## Crystals of space group Pm-3m: shear modulus and effective electron mass

Below are PBE results for 12 crystals of space group Pm-3m. The calculations were run in VASP and give the shear modulus and effective electron mass of each crystal.

<table>
<tr><th>crystal</th><th>shear modulus (GPa)</th><th>electron mass (mₑ)</th></tr>
<tr><td>Cs3KCl4</td><td>6.6</td><td>0.447</td></tr>
<tr><td>NaLi3Br4</td><td>14.5</td><td>0.344</td></tr>
<tr><td>Na8S3O</td><td>16.3</td><td>0.298</td></tr>
<tr><td>Ca3PI3</td><td>19.7</td><td>0.381</td></tr>
<tr><td>Ba3PbSe4</td><td>20.9</td><td>0.201</td></tr>
<tr><td>Na3LiH4</td><td>22.4</td><td>0.639</td></tr>
<tr><td>BaPb3Se4</td><td>23.0</td><td>0.142</td></tr>
<tr><td>Ba4SeS3</td><td>23.5</td><td>0.442</td></tr>
<tr><td>Sr3PbF8</td><td>29.1</td><td>1.088</td></tr>
<tr><td>BaSr3S4</td><td>29.8</td><td>0.424</td></tr>
<tr><td>Yb4SO3</td><td>69.3</td><td>0.419</td></tr>
<tr><td>Mg3ZnO4</td><td>103.3</td><td>0.269</td></tr>
</table>

The data give no sign of a systematic connection between effective electron mass and shear modulus. The shear modulus of Mg3ZnO4 is the highest in this set, at 103.3 GPa. At the other end, Cs3KCl4 has a shear modulus of 6.6 GPa.